### Table of mean nearest-neighbour distance and maximum zone-centre phonon frequency without LO shift for crystals of space group P2 that contain oxygen

For 16 crystals of space group P2 that contain oxygen, the mean nearest-neighbour distance and maximum zone-centre phonon frequency without LO shift were calculated at the MACE-MPA-0 level using MACE. The results are collected in the following table.

\begin{tabular}{lrr}
\hline
crystal & mean nearest-neighbour distance (Å) & max. phonon at Γ, no LO shift (cm⁻¹) \\
\hline
TiSiGeO6 & 1.6892 & 1010.70 \\
HfSiGeO6 & 1.7029 & 996.95 \\
ZrSiGeO6 & 1.7091 & 978.62 \\
Hf3SiGe2O12 & 1.7739 & 961.55 \\
SiSnPbO6 & 1.7938 & 970.57 \\
AlAgMo2O8 & 1.8946 & 806.16 \\
HfTi2VO8 & 1.8981 & 760.64 \\
HfTiV2O8 & 1.9163 & 749.96 \\
InCu3O2 & 1.9422 & 619.55 \\
HfTa2ZnO8 & 1.9629 & 815.68 \\
LuYTa2O8 & 1.9857 & 783.42 \\
LaYTa2O8 & 2.0061 & 762.55 \\
ZrHfSn2O8 & 2.0578 & 713.45 \\
Zr3HfO8 & 2.0619 & 714.69 \\
ZrHf2NbO8 & 2.0701 & 637.43 \\
K6BiSbO8 & 2.2863 & 567.28 \\
\hline
\end{tabular}

Crystals with a larger mean nearest-neighbour distance tend to have a lower maximum zone-centre phonon frequency without LO shift. Compare HfTa2ZnO8 and HfTi2VO8: the mean nearest-neighbour distance is 1.9629 Å for HfTa2ZnO8 and 1.8981 Å for HfTi2VO8, so HfTa2ZnO8 has the larger mean nearest-neighbour distance. Its maximum zone-centre phonon frequency without LO shift, however, is higher: 815.68 cm⁻¹ against 760.64 cm⁻¹.